Crystals of four elements: density, mean nearest-neighbour distance and formation energy

The table lists the density, mean nearest-neighbour distance and formation energy of 11 crystals of four elements, calculated with rev-vdW-DF2 in VASP.

```json
[
  {"crystal": "GaBPN", "structure": "Pmm2", "density (g/cm³)": 3.17, "mean nearest-neighbour distance (Å)": 1.7825, "formation energy (eV/atom)": 0.442},
  {"crystal": "CdGeCS", "structure": "Pmm2", "density (g/cm³)": 5.27, "mean nearest-neighbour distance (Å)": 2.1316, "formation energy (eV/atom)": 0.257},
  {"crystal": "SiSnAsP", "structure": "R3m", "density (g/cm³)": 4.62, "mean nearest-neighbour distance (Å)": 2.4055, "formation energy (eV/atom)": 0.069},
  {"crystal": "GaHgSeS", "structure": "R3m", "density (g/cm³)": 6.59, "mean nearest-neighbour distance (Å)": 2.5181, "formation energy (eV/atom)": -0.180},
  {"crystal": "NbW2MoSe8", "structure": "Pmm2", "density (g/cm³)": 7.89, "mean nearest-neighbour distance (Å)": 2.5504, "formation energy (eV/atom)": -0.660},
  {"crystal": "WMoTeSe3", "structure": "P3m1", "density (g/cm³)": 8.21, "mean nearest-neighbour distance (Å)": 2.5778, "formation energy (eV/atom)": -0.490},
  {"crystal": "Ti2W2Te5Se3", "structure": "P3m1", "density (g/cm³)": 7.59, "mean nearest-neighbour distance (Å)": 2.6555, "formation energy (eV/atom)": -0.485},
  {"crystal": "Ta3WTe7S", "structure": "Pm", "density (g/cm³)": 9.00, "mean nearest-neighbour distance (Å)": 2.7316, "formation energy (eV/atom)": -0.320},
  {"crystal": "InGe2SbSe5", "structure": "P3m1", "density (g/cm³)": 5.83, "mean nearest-neighbour distance (Å)": 2.7764, "formation energy (eV/atom)": -0.325},
  {"crystal": "Ge2SnTe2Se", "structure": "P3m1", "density (g/cm³)": 6.00, "mean nearest-neighbour distance (Å)": 2.8657, "formation energy (eV/atom)": -0.220},
  {"crystal": "Sn3Pb5TeSe7", "structure": "Pm", "density (g/cm³)": 7.34, "mean nearest-neighbour distance (Å)": 2.9857, "formation energy (eV/atom)": -0.502}
]
```

The calculated density was highest for Ta3WTe7S (9.00 g/cm³) and lowest for GaBPN (3.17 g/cm³). Formation energy and density tended to move in opposite directions: where the formation energy was higher, the density was mostly lower. One exception was Ta3WTe7S: its formation energy was higher than that of Sn3Pb5TeSe7 (-0.320 eV/atom against -0.502 eV/atom), yet its density was higher (9.00 g/cm³ against 7.34 g/cm³). Averaged over the 4 crystals that contain tungsten, the density was 8.17 g/cm³. For the remaining crystals the mean was 5.55 g/cm³. Although Ta3WTe7S and InGe2SbSe5 were nearly matched in formation energy (-0.320 eV/atom against -0.325 eV/atom), the density came out at 9.00 g/cm³ for Ta3WTe7S and 5.83 g/cm³ for InGe2SbSe5.

Calculations of this kind did not show whether all of these crystals can be made, and some exist only on paper.